The numbers in this table are calculated, not measured: net spin moment per atom, formation energy and volume per atom for 9 crystals that contain nickel, from PBE runs in VASP. The column for mean atomic mass is just taken from the formula, no calculation involved.

```
crystal,structure,net moment per atom (μB),formation energy (eV/atom),mean atomic mass (u),volume per atom (Å³)
Ni3SnAs2P5,P2_1/m,0.00,-0.141,54.5,17.26
Ta3Ni20B6,Fm-3m,0.00,-0.377,61.4,10.19
Ga2Ni2Cu9Sb,Amm2,0.00,-0.050,67.9,12.93
Ga9NiRh,Pc,0.00,-0.250,71.7,16.53
Y3Ni4Ge6,P2_1/m,0.00,-0.704,72.1,17.09
Ni7Au,P4/mmm,0.53,0.057,76.0,11.81
Lu3Ni7B2,P6_3/mmc,0.00,-0.564,79.8,12.80
CoNi2Pd3,Fd-3m,0.65,0.006,82.6,13.27
Zr6Al8Ni8Ir7,Fm-3m,0.00,-0.631,88.9,15.20
```

Of all crystals in the table, Ni7Au has the highest formation energy (0.057 eV/atom) and Y3Ni4Ge6 the lowest formation energy (-0.704 eV/atom). In most cases the crystal with the higher formation energy also has the larger net spin moment per atom. Ni7Au and CoNi2Pd3 don't fit this. The formation energy of Ni7Au is higher (0.057 eV/atom vs. 0.006 eV/atom), but its net spin moment per atom of 0.53 μB is smaller than the 0.65 μB of CoNi2Pd3.

One caveat: calculations of this type can't tell whether all of these crystals can be made, and some are only on paper.